Below are 10 films that contain aluminium with their mean nearest-neighbour distance and surface energy, each calculated with EAM using LAMMPS.

| crystal | crystal structure | film | mean nearest-neighbour distance (Å) | surface energy (J/m²) |
|---|---|---|---|---|
| Al3CoNi2(10-10) | P-3m1 | 7.0 Å | 2.424 | 2.58 |
| Al2Cu2Pt(001) | C2/m | 4.5 Å | 2.584 | 1.73 |
| Al2Ni(11-20) | P-3m1 | 7.0 Å | 2.465 | 1.43 |
| TiAlCu(11-20) | P3m1 | 5.6 Å | 2.628 | 1.42 |
| AlCu8(110) | I4/mmm | 10.8 Å | 2.547 | 1.39 |
| TiAlCu2(110) | P4mm | 10.3 Å | 2.578 | 1.35 |
| Al2NiAg(010) | C2/m | 4.3 Å | 2.643 | 1.34 |
| Al6Co(100) | C2/m | 12.9 Å | 2.483 | 1.26 |
| Al6Ni(11-20) | R-3m | 7.0 Å | 2.666 | 1.15 |
| MgAl(10-10) | R-3m | 5.3 Å | 2.847 | 0.76 |

The mean nearest-neighbour distance and the surface energy tend to move in opposite directions, so a larger mean nearest-neighbour distance usually comes with a lower surface energy. One exception is TiAlCu(11-20), with a mean nearest-neighbour distance of 2.628 Å and a surface energy of 1.42 J/m², compared with Al6Co(100), with a mean nearest-neighbour distance of 2.483 Å and a surface energy of 1.26 J/m². Its mean nearest-neighbour distance is larger, but its surface energy is higher. Of all the crystals listed, MgAl(10-10) has the largest mean nearest-neighbour distance (2.847 Å) and Al3CoNi2(10-10) the smallest (2.424 Å).